Calculations with PBEsol, performed in VASP 6.6.1, provide the work function and density of states near the Fermi level of the 11 films that contain tungsten gathered in the following table.

<table>
<tr><th>crystal</th><th>crystal structure</th><th>film</th><th>work function (eV)</th><th>DOS within 0.2 eV of the Fermi level (states/eV per atom)</th></tr>
<tr><td>VW2CN2(010)</td><td>Amm2</td><td>8.5 Å</td><td>4.567</td><td>0.45</td></tr>
<tr><td>NbWGe4(110)</td><td>C2/m</td><td>6.2 Å</td><td>4.791</td><td>0.62</td></tr>
<tr><td>HfNi4W(100)</td><td>–</td><td>8 Å, Ni at the surface</td><td>4.979</td><td>0.93</td></tr>
<tr><td>Ti2W7(001)</td><td>–</td><td>14 Å, Ti at the surface</td><td>3.471</td><td>0.82</td></tr>
<tr><td>PdW2Si2Ge(001)</td><td>–</td><td>12 Å, Pd at the surface</td><td>4.884</td><td>0.69</td></tr>
<tr><td>WMoSi4(100)</td><td>Cmmm</td><td>9.1 Å</td><td>4.357</td><td>0.46</td></tr>
<tr><td>NbWC2(110)</td><td>P4/mmm</td><td>6.6 Å</td><td>4.084</td><td>0.57</td></tr>
<tr><td>WMo(001)</td><td>–</td><td>10 Å, W at the surface</td><td>4.296</td><td>0.71</td></tr>
<tr><td>Ta2WMo2(100)</td><td>C2/m</td><td>13.0 Å</td><td>4.066</td><td>0.70</td></tr>
<tr><td>MnCo2WP2(100)</td><td>Pmn2_1</td><td>5.3 Å</td><td>4.810</td><td>1.00</td></tr>
<tr><td>ZrWC(11-20)</td><td>P3m1</td><td>4.7 Å</td><td>3.398</td><td>0.62</td></tr>
</table>

In terms of work function, the table spans from ZrWC(11-20), at 3.398 eV, up to HfNi4W(100), at 4.979 eV. Knowing the density of states near the Fermi level of a crystal in this set says little about its work function.